**Computed maximum shift of a host atom, outward shift of the neighbours and defect formation energy of niobium vacancies**

The table below lists the maximum shift of a host atom, outward shift of the neighbours and defect formation energy of 8 niobium vacancies, calculated with PBEsol in Quantum ESPRESSO 7.5.

| crystal | crystal structure | defect | max. shift of a host atom (Å) | mean outward shift of neighbours (Å) | defect formation energy (eV) |
|---|---|---|---|---|---|
| LaYNb2O8 | C2 | Nb vacancy (site 2 of 2), cell of 23 atoms | 1.855 | -0.51 | 12.808 |
| TiNbRu2 | Heusler | Nb vacancy, cell of 31 atoms | 0.108 | 0.00 | 1.208 |
| TiNbCN | P4/mmm | Nb vacancy, cell of 31 atoms | 0.079 | 0.00 | 4.915 |
| TaNbCN | Amm2 | Nb vacancy (site 1 of 3), cell of 23 atoms | 0.154 | 0.00 | 1.539 |
| NbVCN | P3m1 | Nb vacancy, −1.5% biaxial strain in the (0001) plane, cell of 35 atoms | 0.071 | 0.04 | 3.361 |
| NbMoCN | P3m1 | Nb vacancy, cell of 35 atoms | 0.087 | 0.06 | 2.377 |
| TaNb2N3 | P-6m2 | Nb vacancy, cell of 23 atoms | 0.116 | 0.09 | 4.130 |
| TaNb2VO8 | Cmm2 | Nb vacancy (site 2 of 2), cell of 23 atoms | 0.294 | 0.17 | 3.199 |

Of all crystals in the table, the Nb vacancy in LaYNb2O8 has the highest defect formation energy (12.808 eV), and the Nb vacancy in TiNbRu2 has the lowest defect formation energy (1.208 eV). If you sort the crystals by outward shift of the neighbours, the defect formation energy column shows no clear pattern. The defects are neutral, and their energies are given for atoms exchanged with the pure elements.